Results for the formation energy, density and mean nearest-neighbour distance of crystals that contain sulfur

Calculations with PET-OMAD-S in UPET gave the formation energy, density and mean nearest-neighbour distance for 12 crystals that contain sulfur, which are tabulated below.

<table>
<tr><th>crystal</th><th>formation energy (eV/atom)</th><th>density (g/cm³)</th><th>mean nearest-neighbour distance (Å)</th></tr>
<tr><td>Mg2SeS (Pmmn)</td><td>-1.37</td><td>3.53</td><td>2.612</td></tr>
<tr><td>CsNaS (P4/nmm)</td><td>-1.11</td><td>3.55</td><td>3.060</td></tr>
<tr><td>CsKS (half-Heusler)</td><td>-1.05</td><td>2.94</td><td>3.346</td></tr>
<tr><td>K3AsS4 (I-42m)</td><td>-0.77</td><td>1.92</td><td>2.538</td></tr>
<tr><td>In6S7 (P2_1/m)</td><td>-0.55</td><td>5.16</td><td>2.601</td></tr>
<tr><td>CdZnS2 (R-3m)</td><td>-0.54</td><td>5.67</td><td>2.569</td></tr>
<tr><td>TiSn3Te3SeS4 (Cm)</td><td>-0.47</td><td>5.31</td><td>2.598</td></tr>
<tr><td>SiGeSe2S2 (P1)</td><td>-0.41</td><td>3.66</td><td>2.205</td></tr>
<tr><td>ZnHg2SeS2 (P1)</td><td>-0.37</td><td>7.00</td><td>2.414</td></tr>
<tr><td>CdHg3S4 (P-43m)</td><td>-0.30</td><td>6.95</td><td>2.532</td></tr>
<tr><td>SnS2 (rutile)</td><td>-0.26</td><td>4.36</td><td>2.508</td></tr>
<tr><td>Sn2SN2 (P6_3/mmc)</td><td>0.11</td><td>6.64</td><td>2.261</td></tr>
</table>

The calculations placed Sn2SN2 at the top of the range in formation energy, with 0.11 eV/atom, and Mg2SeS at the bottom, with -1.37 eV/atom. The mean nearest-neighbour distance tended to fall as the formation energy rose. The tendency did not hold for SnS2 compared with SiGeSe2S2: with a higher formation energy (-0.26 eV/atom against -0.41 eV/atom), SnS2 had a larger mean nearest-neighbour distance, 2.508 Å against 2.205 Å. For the 3 crystals that contain tin, the mean formation energy came to -0.21 eV/atom. For the remaining crystals it came to -0.72 eV/atom.